For 10 point defects in crystals that contain aluminium, the maximum shift of a host atom, outward shift of the neighbours and defect formation energy given here were calculated with MACE-MPA-0, using MACE 0.3.16.

| crystal | crystal structure | defect | max. shift of a host atom (Å) | mean outward shift of neighbours (Å) | defect formation energy (eV) |
|---|---|---|---|---|---|
| AlGaSbP | R3m | P vacancy, cell of 27 atoms | 1.715 | -0.43 | 2.231 |
| InAlSb2 | P3m1 | In vacancy (site 1 of 3), cell of 35 atoms | 0.414 | -0.40 | 1.225 |
| Al2SbAs | Cm | Al vacancy (site 1 of 6), cell of 23 atoms | 0.434 | -0.26 | 2.228 |
| InAlN2 | I-42d | Al-on-In antisite, cell of 32 atoms | 0.203 | -0.20 | -2.565 |
| AlIn2P3 | P3m1 | Al vacancy, cell of 23 atoms | 0.284 | -0.11 | 3.631 |
| Ga3AlN4 | Pm | N vacancy (site 3 of 4), cell of 31 atoms | 0.138 | -0.09 | 3.928 |
| Al3CuPt | P3m1 | Cu-on-Pt antisite, cell of 30 atoms | 0.033 | -0.03 | 2.137 |
| Al5Cu | P-3m1 | Cu-on-Al antisite (site 3 of 3), cell of 24 atoms | 0.071 | -0.02 | -0.106 |
| AlGaCu2O4 | P-3m1 | Ga-on-Al antisite, cell of 32 atoms | 0.058 | 0.06 | 3.019 |
| ScAl2InO6 | R3 | Sc vacancy, cell of 39 atoms | 0.197 | 0.19 | 12.054 |

Among these crystals, the Sc vacancy in ScAl2InO6 has the largest outward shift of the neighbours, at 0.19 Å, and the P vacancy in AlGaSbP the smallest, at -0.43 Å. As a rule, though with some exceptions, the crystals with the larger outward shifts of the neighbours have the smaller maximum shifts of a host atom. The Sc vacancy in ScAl2InO6 goes against this trend. Its outward shift of the neighbours is larger than that of the Cu-on-Pt antisite in Al3CuPt, 0.19 Å against -0.03 Å. Yet its maximum shift of a host atom is larger, 0.197 Å against 0.033 Å. Among the 3 crystals that contain antimony, the outward shift of the neighbours averages -0.36 Å, while the others average -0.03 Å.